Table of band gap on the k-point mesh and volume per atom for crystals that contain manganese

The table lists the band gap on the k-point mesh and volume per atom of 18 crystals that contain manganese, calculated with PBE+U in VASP 6.6.1. A gap below 0.1 eV counts as zero.

| crystal | structure | gap on the k-point mesh (eV) | volume per atom (Å³) |
|---|---|---|---|
| Rb2K2Mn2O5 | P2_1/c | 0.13 | 19.2 |
| MnHgF3 | Cmcm | 0.00 | 17.0 |
| Rb3Mn2NiF9 | P6_3/mmc | 4.18 | 15.9 |
| KNa2MnO3 | Pnma | 0.25 | 15.4 |
| Mn2CoF9 | P-3m1 | 0.00 | 14.6 |
| MnCoAg2F7 | Imma | 0.34 | 14.1 |
| Sr2MnCoO5 | Ima2 | 0.00 | 13.8 |
| Ba5V3Mn2O15 | P-3m1 | 0.00 | 13.6 |
| ZrMnAgO4 | Imma | 0.65 | 13.5 |
| Gd2Mn12Co5 | R-3m | 0.00 | 13.3 |
| NaVMnO4 | Pnma | 2.74 | 13.0 |
| LuMnO3 | P6_3cm | 1.28 | 12.2 |
| Nb2MnFe2O8 | C2/c | 2.29 | 12.2 |
| NaMnNiF6 | C2/c | 1.24 | 12.1 |
| Mn2Co3NiO6 | C2/m | 0.00 | 11.9 |
| Mn2WO6 | Cmce | 0.00 | 11.5 |
| Li6VMn2F18 | P321 | 1.70 | 11.0 |
| Li4Mn3GaO8 | C2 | 0.42 | 9.5 |

The volume per atom ranges from 9.5 Å³ for Li4Mn3GaO8 to 19.2 Å³ for Rb2K2Mn2O5. Sorting by volume per atom does not bring the values of band gap on the k-point mesh into any recognizable order.